Calculations with PBEsol in the unnamed code supplied the work function and mean nearest-neighbour distance shown for the 10 films with (10-10) faces in this table.

\begin{tabular}{lrrrr}
\hline
crystal & crystal structure & film & work function (eV) & mean nearest-neighbour distance (Å) \\
\hline
Ge3Sn3Br2(10-10) & – & 11 Å, H-capped, Br at the surface & 5.490 & 2.489 \\
PdRh(10-10) & – & 9 Å, Rh at the surface & 5.429 & 2.642 \\
Os(10-10) & hcp & 9.4 Å & 5.139 & 2.632 \\
CuRu4(10-10) & – & 12 Å, Cu at the surface & 5.097 & 2.606 \\
CrFe2(10-10) & P-3m1 & 13.7 Å & 4.561 & 2.367 \\
ZnGa2Ni(10-10) & P-3m1 & 16.7 Å & 4.229 & 2.375 \\
RhPb(10-10) & P6/mmm & 16.4 Å & 4.158 & 2.735 \\
Zn2Al7(10-10) & P-31m & 16.9 Å & 4.125 & 2.742 \\
Bi2Se(10-10) & P-3m1 & 7.2 Å & 3.948 & 2.854 \\
CaLi4Y(10-10) & – & 11 Å, Y at the surface & 3.100 & 3.125 \\
\hline
\end{tabular}

The mean nearest-neighbour distance ranges from 2.367 Å for CrFe2(10-10) to 3.125 Å for CaLi4Y(10-10). Crystals with a larger work function tend to have a smaller mean nearest-neighbour distance, though the trend is not strict. Among the crystals that break the pattern are PdRh(10-10) and ZnGa2Ni(10-10), where a larger work function for PdRh(10-10) (5.429 eV against 4.229 eV) goes with a larger mean nearest-neighbour distance (2.642 Å against 2.375 Å).